For each of the 15 crystals that contain tantalum below, the longitudinal speed of sound, maximum zone-centre phonon frequency without LO shift, mean nearest-neighbour distance and shear modulus were calculated with PBEsol, using the unnamed code.

\begin{tabular}{lrrrrr}
\hline
crystal & structure & longitudinal speed of sound (km/s) & max. phonon at Γ, no LO shift (cm⁻¹) & mean nearest-neighbour distance (Å) & shear modulus (GPa) \\
\hline
TaV3C4 & Pm-3m & 8.7 & 762.4 & 2.1110 & 229 \\
TaSiC2 & R-3m & 7.3 & 746.2 & 2.0917 & 184 \\
ZrTaNb2N4 & P4mm & 7.1 & 589.5 & 2.2003 & 134 \\
Ba2TaRuO6 & Fm-3m & 6.2 & 785.2 & 2.1653 & 97 \\
ScTaO4 & Pmn2\_1 & 5.9 & 980.8 & 1.9076 & 25 \\
ZrTa2MoSi2 & Fmm2 & 5.8 & 429.1 & 2.5997 & 110 \\
TaPd8 & I4/mmm & 5.0 & 218.8 & 2.7090 & 76 \\
TiTaGe2 & R-3m & 4.8 & 286.2 & 2.5669 & 53 \\
TaNb6 & I4/mmm & 4.8 & 218.3 & 2.8322 & 33 \\
TaPt6Mo & P-6m2 & 4.8 & 196.6 & 2.7217 & 113 \\
Ta5RuW4 & P4/mmm & 4.7 & 214.7 & 2.7637 & 98 \\
Ta3Co2Cu & P4/mmm & 4.6 & 217.5 & 2.6484 & 63 \\
Ti2TaW & F-43m & 4.6 & 217.4 & 2.7694 & 50 \\
ScTaPb2O6 & Amm2 & 4.6 & 741.6 & 2.0404 & 53 \\
Ta3AgPtW3 & Pmmm & 4.5 & 211.9 & 2.7595 & 76 \\
\hline
\end{tabular}

ScTaO4 has the highest maximum zone-centre phonon frequency without LO shift in the table, at 980.8 cm⁻¹, while TaPt6Mo has the lowest, at 196.6 cm⁻¹. The maximum zone-centre phonon frequency without LO shift and the mean nearest-neighbour distance tend to move in opposite directions across the table. Compare TaNb6 and TaPt6Mo: the mean nearest-neighbour distance is larger for TaNb6 (2.8322 Å as opposed to 2.7217 Å), yet the maximum zone-centre phonon frequency without LO shift of TaNb6 is higher, at 218.3 cm⁻¹ against 196.6 cm⁻¹. Another exception is Ba2TaRuO6, whose mean nearest-neighbour distance of 2.1653 Å is larger than the 2.0404 Å of ScTaPb2O6, while its maximum zone-centre phonon frequency without LO shift of 785.2 cm⁻¹ is nonetheless higher than that of ScTaPb2O6, which is 741.6 cm⁻¹. Splitting the table, the 3 crystals that contain oxygen give a mean maximum zone-centre phonon frequency without LO shift of 835.9 cm⁻¹, while the others give 359.1 cm⁻¹. It should be borne in mind that such calculations do not establish whether all of these crystals can be made. Some are only on paper.